We ran MACE-MPA-0 calculations in MACE for 19 crystals that contain indium. The table gives the resulting Young's modulus and transverse speed of sound for each of them.

\begin{tabular}{lrrr}
\hline
crystal & structure & Young's modulus (GPa) & transverse speed of sound (km/s) \\
\hline
Mg2In2HgPb & Pm & 16 & 0.859 \\
In2CdTe2Se2 & Aem2 & 33 & 1.558 \\
In4B2Sb3As3 & C2 & 51 & 1.824 \\
Ga3In2Sb5 & R3m & 56 & 1.995 \\
AlGa2InSb4 & P3m1 & 60 & 2.136 \\
AlGa2InSb4 & Pm & 60 & 2.134 \\
GaIn5As5N & Cm & 60 & 2.036 \\
In4SbP3 & P-43m & 62 & 2.189 \\
Ga3InSb3P & Pm & 62 & 2.157 \\
AlInAs2 & R3m & 67 & 2.338 \\
Al3InSbAs3 & Cm & 73 & 2.546 \\
AlIn2AsP2 & I-4m2 & 80 & 2.663 \\
Al2GaIn2As2P3 & Pm & 85 & 2.819 \\
Sc2AlIn3N6 & P1 & 133 & 3.115 \\
LiInSi2O6 & Pmm2 & 155 & 3.728 \\
AlGaInN3 & Cm & 218 & 3.905 \\
Al3GaIn2N6 & Cm & 222 & 4.107 \\
ScInN2 & Pmm2 & 261 & 4.056 \\
ScAlIn2N4 & C2/m & 266 & 4.040 \\
\hline
\end{tabular}

The Young's modulus spans from 16 GPa for Mg2In2HgPb up to 266 GPa for ScAlIn2N4. The transverse speed of sound and the Young's modulus follow each other fairly well. A higher transverse speed of sound usually means a higher Young's modulus.

Compare Al3GaIn2N6 with ScAlIn2N4: the transverse speed of sound is higher for Al3GaIn2N6 (4.107 km/s against 4.040 km/s), while the Young's modulus is lower (222 GPa against 266 GPa). Averaged over the 3 crystals that contain scandium, the Young's modulus is 220 GPa. For the others it is 85 GPa. Calculations like these don't tell us whether all of these crystals can actually be made, and some of them exist only on paper.